Computed density, formation energy and lattice parameter a of crystals of space group Pm-3n

This table collects calculated values of density, formation energy and lattice parameter a for 10 crystals of space group Pm-3n. The calculations used SevenNet-l3i5 as implemented in SevenNet. No calculation enters the mean atomic mass. It is derived from the formula of each crystal.

```
crystal  mean atomic mass (u)  density (g/cm³)  formation energy (eV/atom)  a (Å)
Nb3In                      98              8.6                        0.01  5.340
VGa3                       65              6.8                        0.02  5.027
VPb3                      168             10.3                        0.46  6.006
V3Ga                       56              6.7                       −0.17  4.786
Ta3Sb                     166             14.8                       −0.11  5.303
Ta3Sn                     165             14.5                       −0.04  5.327
V3Sb                       69              7.6                       −0.20  4.934
Nb3Sb                     100              8.9                       −0.27  5.312
Nb3Ga                      87              8.2                       −0.17  5.198
GaW3                      155             16.3                        0.08  5.025
```

- Among these crystals, VPb3 reaches the largest lattice parameter a. The crystal with the smallest lattice parameter a is V3Ga.
- The mean atomic mass broadly follows the lattice parameter a.
- Nb3In and Ta3Sb form an exception. The lattice parameter a of Nb3In (5.340 Å) is larger than that of Ta3Sb (5.303 Å). Even so, the mean atomic mass of Nb3In (98 u) is lower than that of Ta3Sb (166 u).
- With a lattice parameter a of 5.303 Å, Ta3Sb is close to Nb3Sb at 5.312 Å. Its mean atomic mass of 166 u, however, lies well apart from the 100 u of Nb3Sb.
- Consider V3Sb 4.934 Å, Nb3Sb 5.312 Å, Ta3Sb 5.303 Å. These crystals differ in a single element from one group, yet their lattice parameter a changes direction within the series.
- For the 4 crystals that contain gallium, the mean lattice parameter a is 5.009 Å. It is 5.370 Å for all other crystals.